The lattice parameter c, lattice parameter b and volume per atom in this table came from PBE calculations run in the unnamed plane-wave code, one for each of the 7 crystals of space group Pca2_1.

| crystal | c (Å) | b (Å) | volume per atom (Å³) |
|---|---|---|---|
| TiS2 | 5.8792 | 5.88 | 17.526 |
| HfS2 | 6.1703 | 6.08 | 19.973 |
| ZrS2 | 6.1838 | 6.12 | 20.296 |
| ZnSnN2 | 5.5523 | 6.87 | 14.066 |
| HfO2 | 5.1014 | 5.07 | 11.408 |
| LiSiNO | 4.7892 | 6.41 | 10.045 |
| ZrO2 | 5.1280 | 5.10 | 11.599 |

ZrS2 stood out with the largest lattice parameter c of the set, 6.1838 Å, and LiSiNO with the smallest lattice parameter c, 4.7892 Å. Every crystal held the same place in the order by volume per atom as in the order by lattice parameter c.

PBE usually gives volumes slightly larger than measured, and so densities slightly too low.